Listed below are 9 crystals of the ReO3 type together with their Poisson's ratio and Young's modulus, each obtained from a PET-OMAD-S calculation in UPET 0.3.1.

| crystal | Poisson's ratio | Young's modulus (GPa) |
|---|---|---|
| MoO3 | 0.2742 | 293 |
| OsO3 | 0.2595 | 330 |
| ScF3 | 0.3041 | 109 |
| ReO3 | 0.2716 | 338 |
| AlF3 | 0.2532 | 187 |
| BiF3 | 0.3457 | 60 |
| YF3 | 0.3285 | 77 |
| WS3 | 0.3294 | 104 |
| WO3 | 0.2732 | 318 |

The Poisson's ratio ranges from 0.2532 for AlF3 up to 0.3457 for BiF3. The Poisson's ratio and the Young's modulus broadly move in opposite directions: entries whose Poisson's ratio is higher mostly have a Young's modulus that is lower. ReO3 and AlF3 illustrate an exception: the Poisson's ratio of ReO3 (0.2716) is higher than that of AlF3 (0.2532), but the Young's modulus of ReO3 (338 GPa) is higher than that of AlF3 (187 GPa). A mean Poisson's ratio of 0.2696 is found for the 4 crystals that contain oxygen, and one of 0.3122 for those that do not.